Calculated density of states near the Fermi level and work function are tabulated for 9 films with (11-20) faces that contain phosphorus. Calculations were done with PBE in SIESTA 5.4.2. Structures were relaxed beforehand with PBEsol, not with the method used here.

```
crystal         crystal structure    film  DOS within 0.2 eV of the Fermi level (states/eV per atom)  work function (eV)
Ni2AsP(11-20)               P-6m2   5.2 Å                                                       0.40               4.706
WP(11-20)                 WC type  11.2 Å                                                       0.55               4.495
ScP(11-20)               P6_3/mmc   7.4 Å                                                       0.10               3.917
CaMn2P2(11-20)              P-3m1   3.7 Å                                                       0.57               3.366
TiWPC(11-20)                  R3m   6.3 Å                                                       0.70               3.981
TaNbP2(11-20)               P-6m2   6.6 Å                                                       0.57               3.825
ZrMoP2(11-20)               P-6m2   9.9 Å                                                       0.61               3.725
Ta2BP(11-20)                 R-3m   6.7 Å                                                       0.50               4.244
MoP(11-20)                WC type   8.0 Å                                                       0.93               4.419
```

Of all entries, Ni2AsP(11-20) has the largest work function (4.706 eV) and CaMn2P2(11-20) the smallest (3.366 eV). In this table, the density of states near the Fermi level does not follow the work function in any clear way.